Calculated with r2SCAN+rVV10 in the unnamed plane-wave code: band gap, lattice parameter a and density of 10 crystals of space group P-3m1 that contain nitrogen. No calculation went into the mean atomic mass. It is taken from the formula.

```
crystal  band gap (eV)  a (Å)  mean atomic mass (u)  density (g/cm³)
InBN2            0.000   2.61                    38            4.655
ScBN2            0.000   2.93                    21            3.516
Al2PN            0.000   2.98                    25            3.539
YAl2N3           0.933   3.08                    31            4.975
Ga2PN            0.000   3.10                    46            5.934
YGa2N3           1.567   3.18                    45            6.781
Li2SnN2          2.575   3.25                    32            5.381
YSc2N3           0.322   3.27                    37            4.939
YIn2N3           1.393   3.37                    60            7.579
In2PN            0.000   3.42                    69            6.882
```

The lattice parameter a ranges from 2.61 Å for InBN2 to 3.42 Å for In2PN. Lattice parameter a and density tend to rise together. A larger lattice parameter a usually comes with a higher density.

YSc2N3 and Ga2PN go against this. YSc2N3 has the larger lattice parameter a (3.27 Å against 3.10 Å), yet its density is lower: 4.939 g/cm³ against 5.934 g/cm³. Only one element changes in the series Al2PN 2.98 Å, Ga2PN 3.10 Å, In2PN 3.42 Å. The lattice parameter a rises at every step down the group.